Computed work function and density of states near the Fermi level for films with (001) faces

The following table holds 16 films with (001) faces together with their work function and density of states near the Fermi level, all calculated by me with PBEsol in VASP 6.6.1. The structures used here had already been relaxed with PBE.

| crystal | crystal structure | film | work function (eV) | DOS within 0.2 eV of the Fermi level (states/eV per atom) |
|---|---|---|---|---|
| RhRu3(001) | Cmcm | 8.6 Å | 5.2 | 1.209 |
| PdSe2(001) | Pa-3 | 12.5 Å | 5.0 | 0.453 |
| NiSi(001) | P2_13 | 4.5 Å | 4.8 | 0.414 |
| WGe(001) | P2_13 | 10.0 Å | 4.4 | 0.553 |
| NiPdGe(001) | P4/nmm | 18.9 Å | 4.4 | 0.183 |
| Mn2SiGe(001) | P2_1 | 13.8 Å | 4.3 | 0.756 |
| Sc2AlAs3(001) | Immm | 17.2 Å | 4.2 | 0.187 |
| TiCu(001) | P4/nmm | 17.8 Å | 4.2 | 0.969 |
| TiGe2(001) | Fddd | 8.8 Å | 4.2 | 0.943 |
| InNi2(001) | – | 7 Å, Ni at the surface | 4.1 | 1.059 |
| ZrC(001) | – | 9 Å, Zr at the surface | 4.0 | 0.177 |
| NbC(001) | rock salt | 6.7 Å | 3.6 | 0.418 |
| TiN(001) | rock salt | 14.9 Å | 3.0 | 0.469 |
| LaSe(001) | rock salt | 9.2 Å | 2.4 | 0.522 |
| HfN(001) | rock salt | 9.1 Å | 2.3 | 0.473 |
| ZrHfN2(001) | I4_1/amd | 9.1 Å | 2.2 | 0.404 |

The density of states near the Fermi level ranges from 0.177 states/eV per atom for ZrC(001) up to 1.209 states/eV per atom for RhRu3(001). The work function and the density of states near the Fermi level do not appear to be related in any clear way here.